Computed substitution energy and distance to the site's neighbours of phosphorus-doped crystals

The data cover 16 phosphorus-doped crystals. Their substitution energy and distance to the site's neighbours were computed in Quantum ESPRESSO at the PBE level.

| crystal | crystal structure | defect | substitution energy (eV) | mean distance to neighbours (Å) |
|---|---|---|---|---|
| Bi2Te3 | – | P-doped, sheet, cell of 35 atoms | 1.68 | 3.03 |
| Pb2SeS | R-3m | P-doped, cell of 28 atoms | 1.87 | 2.94 |
| GePb | zinc blende | P-doped, cell of 32 atoms | 0.09 | 2.77 |
| Cd4TeSe3 | P3m1 | P-doped, +2.4% biaxial strain in the (0001) plane, cell of 32 atoms | 2.07 | 2.56 |
| Ti2Pt2SiGe | P-4m2 | P-doped, cell of 24 atoms | 0.67 | 2.56 |
| CdO | rock salt | P-doped, cell of 32 atoms | 3.82 | 2.55 |
| Cd3HgTe4 | R3m | P-doped, cell of 32 atoms | 1.47 | 2.54 |
| HfTiS4 | Pc | P-doped, cell of 24 atoms | 1.83 | 2.53 |
| Cd4Se3S | P-43m | P-doped, cell of 32 atoms | 2.07 | 2.53 |
| WS2 | – | P-doped, sheet, cell of 36 atoms | 1.89 | 2.46 |
| ZrNbO4 | P-4m2 | P-doped, cell of 24 atoms | 4.87 | 2.43 |
| TiS2 | – | P-doped, sheet, cell of 36 atoms | 2.05 | 2.43 |
| ZrTi3N4 | Cmmm | P-doped, cell of 32 atoms | 3.12 | 2.36 |
| MoSi2C3 | P3m1 | P-doped, cell of 48 atoms | -0.69 | 2.36 |
| GaInN2 | P3m1 | P-doped, cell of 36 atoms | 1.55 | 2.35 |
| TiSi4C5 | R3m | P-doped, cell of 40 atoms | 1.40 | 2.18 |

The substitution energy varies without a clear pattern when the crystals are compared by distance to the site's neighbours. P-doped CdO and P-doped Cd3HgTe4 have nearly the same distance to the site's neighbours, at 2.55 Å and 2.54 Å. Their values of the substitution energy differ clearly, at 3.82 eV and 1.47 eV. Among the crystals, 3 contain tellurium. Their mean distance to the site's neighbours is 2.71 Å, against 2.50 Å for the rest. Defect energies are given for neutral defects. The reference for exchanged atoms is the pure elements.